# The degree of spin polarisation near the Fermi level, Fermi velocity and density of crystals of two elements

The degree of spin polarisation near the Fermi level, Fermi velocity and density of 8 crystals of two elements are given in the table below. None of these values is measured: each was calculated with PBEsol in VASP.

```
crystal             degree of spin polarisation (%)  mean Fermi velocity (×10⁵ m/s)  density (g/cm³)
DyAs (rock salt)                                 98                           0.253            8.387
TmP (rock salt)                                  89                           0.800            7.836
Co3Ag (Pmmm)                                     72                           2.696            9.796
CoPt (C2/m)                                      61                           3.279           16.328
Ti3Sn (Fm-3m)                                    29                           1.976            6.306
MnCo3 (P4/mmm)                                   27                           1.997            8.769
CoRu3 (Immm)                                     21                           2.793           11.719
MnPd3 (Cu3Au type)                                5                           3.324           10.863
```

The density is highest for CoPt, at 16.328 g/cm³, and lowest for Ti3Sn, at 6.306 g/cm³. On the whole, crystals with a higher density also have a higher Fermi velocity, although the pattern is not perfect. One exception concerns DyAs and Ti3Sn. The density is higher for DyAs (8.387 g/cm³) than for Ti3Sn (6.306 g/cm³), while the Fermi velocity of DyAs, at 0.253 ×10⁵ m/s, is lower than that of Ti3Sn, at 1.976 ×10⁵ m/s.